Change in volume per atom, gap between filled and empty levels and distance to the site's neighbours across nitrogen-doped crystals

The table below lists 10 nitrogen-doped crystals with their change in volume per atom, gap between filled and empty levels and distance to the site's neighbours, all calculated with r2SCAN in the unnamed code.

```
crystal    crystal structure                     defect  change in volume (%)  gap between filled and empty levels (eV)  mean distance to neighbours (Å)
CuPb2TeO6               I4/m  N-doped, cell of 50 atoms                  1.28                                     0.000                             1.99
SnP2O7                   P-1  N-doped, cell of 40 atoms                  0.27                                     1.881                             1.61
MnHO2                 P2_1/c  N-doped, cell of 32 atoms                 -1.95                                     0.633                             1.03
ZnS              zinc blende  N-doped, cell of 32 atoms                 -3.27                                     0.000                             1.95
CsCuC2              P4_2/mmc  N-doped, cell of 32 atoms                 -1.04                                     0.000                             1.19
Zn4SiSnO8              F-43m  N-doped, cell of 56 atoms                  0.06                                     0.000                             1.78
ZrSiC2                  P3m1  N-doped, cell of 48 atoms                 -0.36                                     0.000                             2.01
MgZnO2                  P3m1  N-doped, cell of 36 atoms                  0.46                                     0.913                             2.02
Si5SnC6                 P3m1  N-doped, cell of 48 atoms                 -0.45                                     0.000                             1.95
CdHClO                P6_3mc  N-doped, cell of 32 atoms                  0.46                                     0.000                             1.02
```

For the distance to the site's neighbours, the two extremes are N-doped MgZnO2, at 2.02 Å, and N-doped CdHClO, at 1.02 Å. In this table, the change in volume per atom and the distance to the site's neighbours show no clear relation to each other. For the 3 crystals that contain zinc, the mean distance to the site's neighbours comes to 1.92 Å. The remaining crystals average 1.54 Å.